## Band gap, Poisson's ratio and Debye temperature across crystals with the half-Heusler structure

The table below lists the band gap, Poisson's ratio and Debye temperature of 8 crystals with the half-Heusler structure, all calculated with PBEsol in GPAW.

| crystal | band gap (eV) | Poisson's ratio | elastic Debye temperature (K) |
|---|---|---|---|
| AlCuRu | 0.00 | 0.4529 | 203.41 |
| LiHgAs | 0.00 | 0.2871 | 224.90 |
| LuNiSb | 0.21 | 0.2399 | 319.72 |
| NiSiGe | 0.00 | 0.3621 | 361.38 |
| TiNiSn | 0.46 | 0.2722 | 412.60 |
| TiNiGe | 0.67 | 0.2636 | 496.25 |
| ScNiP | 0.60 | 0.2704 | 530.49 |
| TiNiSi | 0.78 | 0.2554 | 597.56 |

Crystals with a larger band gap mostly have a higher Debye temperature as well, though not in every case. It doesn't hold for LuNiSb and NiSiGe. With 0.21 eV against 0.00 eV, LuNiSb has the larger band gap of the two, yet its Debye temperature (319.72 K) is lower than that of NiSiGe (361.38 K).